The change in volume per atom and maximum gap near the Fermi level of phosphorus-doped crystals

Here are 8 phosphorus-doped crystals, each with its change in volume per atom and maximum gap near the Fermi level as calculated by PBEsol. The calculations were run in Quantum ESPRESSO.

| crystal | crystal structure | defect | change in volume (%) | max. gap near the Fermi level (eV) |
|---|---|---|---|---|
| AlInO3 | P6_3/mmc | P-doped, cell of 30 atoms | 5.10 | 1.2 |
| BN | wurtzite | P-doped, cell of 48 atoms | 3.75 | 4.3 |
| In2CdO4 | spinel | P-doped, cell of 28 atoms | 3.61 | 0.2 |
| BaSrO2 | P-6m2 | P-doped, cell of 36 atoms | 3.93 | 1.3 |
| Ca3GeO | Imma | P-doped, cell of 30 atoms | -0.91 | 0.2 |
| LiCrO2 | R-3m | P-doped, cell of 28 atoms | 5.30 | 0.2 |
| ZrSiC2 | R3m | P-doped, cell of 28 atoms | 3.52 | 1.0 |
| Rb2Te | antifluorite | P-doped, cell of 24 atoms | -1.81 | 1.2 |

On average, the maximum gap near the Fermi level is 0.6 eV for the 5 crystals that contain oxygen and 2.2 eV for the remaining ones. The maximum gap near the Fermi level does not appear to follow the change in volume per atom in any clear way for this set of crystals.